Table of maximum atomic spin moment and maximum gap near the Fermi level for point defects in crystals that contain magnesium

For 12 point defects in crystals that contain magnesium I ran HSE06 calculations in VASP. The table shows the resulting maximum atomic spin moment and maximum gap near the Fermi level. I took the crystal structures from an earlier relaxation with PBE and did not relax them again.

| crystal | crystal structure | defect | max. spin moment of an atom (μB) | max. gap near the Fermi level (eV) |
|---|---|---|---|---|
| LiMgH3 | R3c | Mg-on-Li antisite, cell of 70 atoms | 0.018 | 4.57 |
| Mg3ZnF8 | Pmmm | Ag-doped, cell of 36 atoms | 0.689 | 3.79 |
| MgO | wurtzite | Mg vacancy, cell of 35 atoms | 0.396 | 3.62 |
| MgZn5S6 | P3m1 | P-doped, cell of 36 atoms | 0.312 | 2.32 |
| MgZn2CdO4 | Pm | 25% Cu | 0.777 | 2.21 |
| MgAlInO4 | R3m | Al vacancy, cell of 27 atoms | 0.655 | 2.19 |
| MgZn3O4 | P3m1 | Zn vacancy (site 2 of 3), cell of 31 atoms | 0.487 | 1.88 |
| MgZnCd2Te4 | I-4 | Cu-doped, cell of 32 atoms | 0.160 | 1.49 |
| MgZn3Te4 | P-43m | 8.33% Ga | 0.180 | 1.28 |
| Mg2ZnAsP | P3m1 | P vacancy, cell of 29 atoms | 0.056 | 1.01 |
| MgRh2O4 | spinel | Rh vacancy, cell of 27 atoms | 0.623 | 0.98 |
| Rb2Mg2BiSb | P4mm | Na-doped, cell of 24 atoms | 0.231 | 0.79 |

In this set, the maximum gap near the Fermi level and the maximum atomic spin moment don't seem to be connected in any obvious way. The Mg-on-Li antisite in LiMgH3 has the largest maximum gap near the Fermi level in the table at 4.57 eV, and Na-doped Rb2Mg2BiSb has the smallest maximum gap near the Fermi level at 0.79 eV.